Maximum atomic spin moment, degree of spin polarisation near the Fermi level and density of states near the Fermi level of crystals that contain cobalt

We used GPAW with PBEsol to calculate the maximum atomic spin moment, degree of spin polarisation near the Fermi level and density of states near the Fermi level of 13 crystals that contain cobalt. The table shows what came out. Before these calculations, the crystal structures had been relaxed with PBE. Only the mean atomic mass is not a calculated result here. It follows from the formula alone.

```
crystal            max. spin moment of an atom (μB)  mean atomic mass (u)  degree of spin polarisation (%)  DOS within 0.2 eV of the Fermi level (states/eV per atom)
KNaCo4Se4 (C2/m)                               0.92                    61                            29.40                                                        0.8
LaMnCoGe2 (I-4m2)                              2.56                    80                            19.20                                                        0.9
FeCo2SnC (P4/mmm)                              1.21                    61                             4.19                                                        0.8
CoNiRu2Si4 (Pm)                                0.18                    54                             1.49                                                        0.4
Fe3CoNi2 (C2/m)                                2.61                    57                            55.68                                                        0.9
FeCoPd2 (I-4m2)                                2.96                    82                            71.80                                                        1.1
TiNb3Co4 (P4/mmm)                              1.27                    70                            25.87                                                        1.0
FeCoNi (I4mm)                                  2.57                    58                            68.25                                                        1.1
FeCo (WC type)                                 2.37                    57                            57.60                                                        1.6
CoCu (NiAs type)                               1.61                    61                            66.42                                                        1.0
Fe2CoPd (P4/mmm)                               2.83                    69                            58.77                                                        0.7
LaMnCo (Imma)                                  2.69                    84                             7.66                                                        0.9
Fe4Co (R-3m)                                   2.59                    56                             4.33                                                        0.6
```

Crystals with a higher density of states near the Fermi level mostly also have a higher degree of spin polarisation near the Fermi level. LaMnCoGe2 and Fe2CoPd depart from this pattern. The density of states near the Fermi level is higher for LaMnCoGe2 (0.9 states/eV per atom) than for Fe2CoPd (0.7 states/eV per atom), yet the degree of spin polarisation near the Fermi level of LaMnCoGe2, at 19.20 %, is lower than the 58.77 % found for Fe2CoPd. Likewise, for LaMnCo and KNaCo4Se4 the density of states near the Fermi level is higher for LaMnCo (0.9 states/eV per atom against 0.8 states/eV per atom), but the degree of spin polarisation near the Fermi level does not go along with it: 7.66 % for LaMnCo is lower than 29.40 % for KNaCo4Se4. The density of states near the Fermi level ranges from 0.4 states/eV per atom for CoNiRu2Si4 up to 1.6 states/eV per atom for FeCo.